The following table gathers calculated values of the change in volume per atom, distance to the site's neighbours and maximum gap near the Fermi level for 18 point defects in crystals that contain tellurium. All of them come from r2SCAN+D3(BJ) calculations carried out in GPAW.

```
crystal      crystal structure                                            defect  change in volume (%)  mean distance to neighbours (Å)  max. gap near the Fermi level (eV)
Mo4TeSe3S4                  Pm                                            25% Nb                 1.337                           2.4762                                0.42
Ga2TeSe                    R3m  25% Bi, −1.2% biaxial strain in the (0001) plane                 1.290                           2.7278                                0.55
In2TeSe                    R3m                        Bi-doped, cell of 28 atoms                 1.038                           2.8699                                0.27
Al2TeSe                 P6_3mc                        Sb-doped, cell of 32 atoms                 0.726                           2.6079                                0.74
BiSbTeSe2                   Cm                        Cl-doped, cell of 30 atoms                 0.715                           2.9748                                0.61
Mo2TeSe3                  P3m1                                          12.5% Ta                 0.431                           2.5650                                0.61
W2Te2SeS                  P3m1                        As-doped, cell of 24 atoms                 0.058                           2.5467                                0.32
GaTlTeSe                   R3m                        Bi-doped, cell of 28 atoms                 0.004                           2.6925                                0.29
W2TeSeS2                  P3m1                        Mo-doped, cell of 24 atoms                −0.017                           2.5546                                0.66
BiTeCl                  P6_3mc                        Se-doped, cell of 24 atoms                −0.254                           2.9212                                1.19
GaInTe2                   P3m1                                          5.56% Br                −0.672                           2.8534                                0.50
WTeSe                   P6_3mc                        As-doped, cell of 24 atoms                −0.808                           2.5180                                0.56
Ga3InTe2Se2               P3m1                        As-doped, cell of 32 atoms                −1.115                           2.4587                                0.60
Bi2TeSe2                  R-3m                                          12.5% As                −1.939                           2.8431                                0.74
Sb6Te8Se                    Cm                                          12.5% As                −4.078                           2.9752                                0.27
BiSbTe2Se                   Pm                                          12.5% As                −4.156                           2.9871                                0.25
BiSbTe3                   P3m1                                          11.1% As                −5.285                           3.0008                                0.21
ZnCdTe2                   P3m1                                            25% As                −6.688                           2.5224                                0.99
```

In this table, the change in volume per atom and the distance to the site's neighbours show no clear relation to each other. A useful split is between the 14 crystals that contain selenium and the others. The mean change in volume per atom is −0.465 % for the former and −3.225 % for the latter.